The minimum direct gaps tabulated here were calculated for 11 crystals of space group Amm2. The calculations used r2SCAN and were run in GPAW 26.7.0. Note on method: the structures were relaxed with PBEsol ahead of, and independently of, the calculations reported here. The column for mean atomic mass follows from each formula alone and is independent of the calculations.

| crystal | minimum direct gap (eV) | mean atomic mass (u) |
|---|---|---|
| TiPN3 | 0.93 | 24 |
| RbNbO3 | 3.42 | 45 |
| PbTiO3 | 2.60 | 61 |
| Sn6SeS5 | 0.15 | 79 |
| PbZrO3 | 3.32 | 69 |
| NbPb2BiO6 | 2.00 | 81 |
| Li2NbBiO6 | 0.99 | 41 |
| BaSn2PbO6 | 2.55 | 68 |
| Ba2TiSnO6 | 3.34 | 54 |
| Al2Ga2AsP3 | 1.79 | 45 |
| KNbO3 | 3.26 | 36 |

The mean atomic mass and the minimum direct gap do not appear to be related in any consistent way here. The 8 crystals that contain oxygen have a mean minimum direct gap of 2.69 eV, against 0.96 eV for the rest.